The table below collects the formation energy, maximum zone-centre phonon frequency without LO shift and mean nearest-neighbour distance for 9 crystals that contain silicon, computed with PBEsol in the unnamed code. Keep in mind that the mean atomic mass is not an output of the calculations, because the formula fixes it.

```
crystal     structure  formation energy (eV/atom)  mean atomic mass (u)  max. phonon at Γ, no LO shift (cm⁻¹)  mean nearest-neighbour distance (Å)
CoRuSi2        P4/mmm                      -0.597                 54.04                                 467.4                                2.433
CoNiSiGe       P2_1/m                      -0.467                 54.59                                 411.4                                2.280
SiGe3           P-3m1                       0.016                 61.49                                 464.3                                2.406
CeCo2Si2       I4/mmm                      -0.800                 62.83                                 388.8                                2.416
TaW2Si6          C2/m                      -0.472                 79.68                                 418.8                                2.621
TaVSi          P4/nmm                      -0.224                 86.66                                 410.0                                2.481
Ti2W2SiGe        P4mm                      -0.401                 94.02                                 384.7                                2.568
W2SiGe           Cmmm                       0.266                117.10                                 390.8                                2.545
Au2HgSiSe4      I-42m                      -0.111                117.31                                 369.1                                2.430
```

Nothing in the table has a maximum zone-centre phonon frequency without LO shift above that of CoRuSi2, 467.4 cm⁻¹, or below that of Au2HgSiSe4, 369.1 cm⁻¹. Broadly, crystals with a higher mean atomic mass have a lower maximum zone-centre phonon frequency without LO shift, though not every pair follows this. Take TaVSi and CeCo2Si2, though. The mean atomic mass of TaVSi is higher, 86.66 u to 62.83 u, but its maximum zone-centre phonon frequency without LO shift, at 410.0 cm⁻¹, is higher than the 388.8 cm⁻¹ of CeCo2Si2.